For 9 crystals that contain platinum, the bulk modulus and transverse speed of sound were calculated at the PET-OMat-S level using UPET. The results are collected in the following table.

```
crystal	bulk modulus (GPa)	transverse speed of sound (km/s)
La2ZnPt (P4/mmm)	58.1	1.29
La2Pt2SiGe (Pmm2)	98.9	1.56
Mn3NiPdPt (Pmm2)	117.2	2.03
Co3PtSi2Sn2 (Pm)	134.2	2.43
Fe6PtGe (P4/mmm)	138.1	2.12
MnCo2Pt (Pmm2)	138.4	2.34
MnFe2Pd7Pt2 (Pmm2)	156.7	2.32
Pt3IrSi2Ge2 (Pm)	168.0	2.26
Co5Pt (P2/m)	169.3	2.88
```

At one end of the bulk modulus range stands Co5Pt with 169.3 GPa. At the other end stands La2ZnPt with 58.1 GPa. A higher transverse speed of sound mostly goes with a higher bulk modulus in this table. Compare Co3PtSi2Sn2 and Pt3IrSi2Ge2: the transverse speed of sound is 2.43 km/s for Co3PtSi2Sn2 and 2.26 km/s for Pt3IrSi2Ge2, so Co3PtSi2Sn2 has the higher transverse speed of sound. Its bulk modulus, however, is lower: 134.2 GPa against 168.0 GPa.